Data on crystals of space group I4/mmm: Fermi velocity and density of states near the Fermi level

Listed here are 21 crystals of space group I4/mmm together with their Fermi velocity and density of states near the Fermi level, which were computed with r2SCAN using VASP 6.6.1. The crystal structures used here had been relaxed beforehand with PBE. The mean atomic mass needs no calculation of the crystal and is obtained from the formula alone.

| crystal | mean atomic mass (u) | mean Fermi velocity (×10⁵ m/s) | DOS within 0.2 eV of the Fermi level (states/eV per atom) |
|---|---|---|---|
| TaAl2Ni | 73.40 | 2.7 | 0.82 |
| TaAl2Pt | 107.50 | 3.7 | 0.55 |
| InCo2Ni | 72.84 | 3.7 | 0.73 |
| Co3Ag | 71.17 | 3.9 | 0.71 |
| Cu2Ir | 106.44 | 3.9 | 0.85 |
| MoGe2 | 80.40 | 4.0 | 0.18 |
| Zr2Cu | 82.00 | 4.1 | 0.55 |
| MgN2 | 17.44 | 4.3 | 0.51 |
| Zr2Ag | 96.77 | 4.4 | 0.53 |
| FeCo2 | 57.90 | 4.4 | 0.68 |
| Zr2Au | 126.47 | 4.5 | 0.44 |
| WGe2 | 109.70 | 4.6 | 0.24 |
| FeNi2 | 57.74 | 4.7 | 0.64 |
| VSi2 | 35.70 | 5.3 | 0.39 |
| CaN2 | 22.70 | 5.4 | 0.45 |
| NbW2 | 153.53 | 8.1 | 0.40 |
| Li2Zn | 26.42 | 8.4 | 0.36 |
| PdBi2 | 174.79 | 8.8 | 0.41 |
| CdHg2 | 171.20 | 11.0 | 0.29 |
| BeAu2 | 134.32 | 11.6 | 0.23 |
| In2Ag | 112.50 | 12.0 | 0.41 |

There is a general tendency for the density of states near the Fermi level to be lower in crystals whose Fermi velocity is higher. This is not without exceptions. CaN2, whose Fermi velocity of 5.4 ×10⁵ m/s is higher than that of MoGe2 (4.0 ×10⁵ m/s), has a density of states near the Fermi level of 0.45 states/eV per atom, which is higher than the 0.18 states/eV per atom of MoGe2. In the series Zr2Cu 4.1 ×10⁵ m/s, Zr2Ag 4.4 ×10⁵ m/s, Zr2Au 4.5 ×10⁵ m/s, each step down the group brings an increase in the Fermi velocity.